This entry collects longitudinal speed of sound, shear modulus, Poisson's ratio and formation energy of 7 crystals that contain arsenic. We calculated everything with PBEsol+D3(BJ), using VASP 6.6.1.

```json
[
  {"crystal": "Al4AsP3 (P-43m)", "longitudinal speed of sound (km/s)": 7.25, "shear modulus (GPa)": 44, "Poisson's ratio": 0.28, "formation energy (eV/atom)": -0.470},
  {"crystal": "Al4As3P (P-43m)", "longitudinal speed of sound (km/s)": 6.23, "shear modulus (GPa)": 41, "Poisson's ratio": 0.28, "formation energy (eV/atom)": -0.396},
  {"crystal": "Al4As3P (Amm2)", "longitudinal speed of sound (km/s)": 6.23, "shear modulus (GPa)": 41, "Poisson's ratio": 0.28, "formation energy (eV/atom)": -0.394},
  {"crystal": "Al4SbAs3 (P-43m)", "longitudinal speed of sound (km/s)": 5.48, "shear modulus (GPa)": 36, "Poisson's ratio": 0.28, "formation energy (eV/atom)": -0.251},
  {"crystal": "MgGeAsP (I2_12_12_1)", "longitudinal speed of sound (km/s)": 5.24, "shear modulus (GPa)": 27, "Poisson's ratio": 0.32, "formation energy (eV/atom)": -0.217},
  {"crystal": "Ga4SbAs3 (P-43m)", "longitudinal speed of sound (km/s)": 4.72, "shear modulus (GPa)": 40, "Poisson's ratio": 0.26, "formation energy (eV/atom)": -0.194},
  {"crystal": "In4SbAs3 (P-43m)", "longitudinal speed of sound (km/s)": 3.88, "shear modulus (GPa)": 23, "Poisson's ratio": 0.32, "formation energy (eV/atom)": -0.075}
]
```

The shear modulus runs from 23 GPa for In4SbAs3 up to 44 GPa for Al4AsP3. In most cases the crystal with the higher shear modulus also has the higher longitudinal speed of sound. Ga4SbAs3 and Al4SbAs3 don't fit this. The shear modulus of Ga4SbAs3 is higher (40 GPa vs. 36 GPa), but its longitudinal speed of sound of 4.72 km/s is lower than the 5.48 km/s of Al4SbAs3. Swapping one element for the next one down its group doesn't change the shear modulus consistently: Al4SbAs3 36 GPa, Ga4SbAs3 40 GPa, In4SbAs3 23 GPa. Mean shear modulus: 40 GPa for the 4 crystals that contain aluminium, 30 GPa for all others.